### Table: surface energy and band gap of films with (11-20) faces

The following 11 films with (11-20) faces were calculated with PBE in Quantum ESPRESSO 7.5. The table gives their surface energy and band gap.

| crystal | crystal structure | film | surface energy (J/m²) | band gap (eV) |
|---|---|---|---|---|
| GaAlAs2(11-20) | R3m | 4.1 Å | 0.50 | 1.7 |
| FeNi(11-20) | R-3m | 6.3 Å | 2.22 | 0.0 |
| CaAl2SiPb(11-20) | P3m1 | 4.3 Å | 0.55 | 0.7 |
| Ca2Zn2SeS3(11-20) | P3m1 | 8.3 Å | 0.30 | 2.4 |
| NaCrSeS(11-20) | R3m | 5.5 Å | 0.70 | 0.0 |
| SnGeSiC(11-20) | P3m1 | 7.5 Å | 0.77 | 0.2 |
| CsMgCl3(11-20) | P6_3/mmc | 7.4 Å | 0.13 | 4.8 |
| TiS(11-20) | WC type | 8.2 Å | 1.64 | 0.0 |
| GaInAsP(11-20) | R3m | 12.4 Å | 0.56 | 0.9 |
| In5Sb2As2P(11-20) | R3m | 4.5 Å | 0.31 | 1.3 |
| Sb(11-20) | R-3m | 8.8 Å | 0.33 | 0.0 |

Of the crystals in the table, FeNi(11-20) has the highest surface energy, at 2.22 J/m², and CsMgCl3(11-20) has the lowest surface energy, at 0.13 J/m². As a rule, the band gap falls as the surface energy rises, although individual crystals deviate. GaInAsP(11-20) is an exception to this: its surface energy is higher than that of Sb(11-20) (0.56 J/m² against 0.33 J/m²), yet its band gap is larger (0.9 eV against 0.0 eV).